Computed minimum direct gaps across crystals of space group P-3m1

This table covers 13 crystals of space group P-3m1. Their minimum direct gaps come from LDA calculations run in GPAW. The geometries used here were relaxed with r2SCAN+D3(BJ) in an earlier step. The mean atomic mass is not a calculated result but follows from the formula.

| crystal | minimum direct gap (eV) | mean atomic mass (u) |
|---|---|---|
| Sn2Se3S | 0.86 | 84 |
| Hf2TiS6 | 0.47 | 66 |
| Zr2HfS6 | 1.39 | 61 |
| HfSeS | 0.92 | 97 |
| MoSeS | 0.76 | 69 |
| SnSeS | 0.85 | 77 |
| ZnHgSe2 | 0.22 | 106 |
| SiH | 2.17 | 15 |
| CaH2O2 | 4.10 | 15 |
| WMoS4 | 1.46 | 68 |
| MgH2O2 | 4.46 | 12 |
| GaInSe2 | 0.30 | 86 |
| ZrSeS | 0.66 | 67 |

Where the mean atomic mass is higher, the minimum direct gap is usually smaller. The tendency fails for HfSeS and Hf2TiS6. Although HfSeS has the higher mean atomic mass, 97 u against 66 u, its minimum direct gap of 0.92 eV is larger than the 0.47 eV of Hf2TiS6. Sn2Se3S is a further exception. Its mean atomic mass is higher than that of ZrSeS (84 u against 67 u), yet its minimum direct gap is larger than that of ZrSeS (0.86 eV against 0.66 eV). The 3 crystals that contain hydrogen have a mean minimum direct gap of 3.58 eV, the others one of 0.79 eV. The largest minimum direct gap in the table belongs to MgH2O2, at 4.46 eV, and the smallest to ZnHgSe2, at 0.22 eV.